# Electron affinity, band gap and ionisation energy: values for single layers

The following entries cover 12 single layers. Their electron affinity, band gap and ionisation energy are calculated values, obtained with PBEsol+D3 in GPAW. Before these calculations, the structures were relaxed with r2SCAN+D3(BJ).

| crystal | electron affinity (eV) | band gap (eV) | ionisation energy (eV) |
|---|---|---|---|
| MgCl2 | 2.2 | 6.328 | 8.5 |
| AlHO2 | 0.5 | 4.978 | 5.5 |
| Cd3Br4Cl2 | 4.0 | 3.400 | 7.4 |
| ZnGeCl6 | 4.8 | 2.599 | 7.4 |
| PbI2 | 3.6 | 2.542 | 6.2 |
| SnO | 2.8 | 2.519 | 5.4 |
| BiBrO | 4.9 | 2.258 | 7.1 |
| ZnPS3 | 3.7 | 2.228 | 6.0 |
| GaIn5Te3Se3 | 4.2 | 1.437 | 5.6 |
| Sb4Te5Se | 4.4 | 0.520 | 4.9 |
| Sn3TeSe8 | 5.0 | 0.513 | 5.5 |
| GeSn2Se6 | 5.3 | 0.436 | 5.7 |

The band gap and the electron affinity broadly move in opposite directions: where the former is larger, the latter is usually smaller. One exception is ZnGeCl6: its band gap of 2.599 eV is larger than the 2.228 eV of ZnPS3, but its electron affinity, 4.8 eV, is larger than that of ZnPS3, 3.7 eV.